Crystals that contain niobium and their computed density of states near the Fermi level and maximum atomic spin moment

For 11 crystals that contain niobium, we calculated density of states near the Fermi level and maximum atomic spin moment with LDA as implemented in VASP 6.6.1, and the results are collected below. The geometries come from an earlier relaxation with PBE.

```
crystal,structure,DOS within 0.2 eV of the Fermi level (states/eV per atom),max. spin moment of an atom (μB)
Sr2NbFeO6,P4/mmm,0.3,2.855
NbCrO4,Cmmm,0.2,2.687
Nb3CrC2N2,P-6m2,0.6,1.449
Nb4VN5,I4/mmm,0.6,0.929
Ca2NbRuO6,I4/m,0.4,0.766
NbRuO4,Cmmm,0.7,0.608
TiNbO4,I-4m2,0.7,0.395
NbVS4,Cmmm,0.7,0.181
NbV2Zn,Ama2,1.7,0.000
Ti2NbPbO6,P4/mmm,0.9,0.000
TiNbAl4,F222,1.1,0.000
```

If we split the table, the 3 crystals that contain titanium average 0.132 μB in maximum atomic spin moment, the remaining ones 1.184 μB. The density of states near the Fermi level and the maximum atomic spin moment tend to move in opposite directions: where the density of states near the Fermi level is higher, the maximum atomic spin moment is mostly smaller. The tendency does not hold for Nb3CrC2N2 and Ca2NbRuO6. The density of states near the Fermi level is 0.6 states/eV per atom for Nb3CrC2N2 and 0.4 states/eV per atom for Ca2NbRuO6, while the maximum atomic spin moment is 1.449 μB and 0.766 μB respectively, so the maximum atomic spin moment of Nb3CrC2N2 is larger.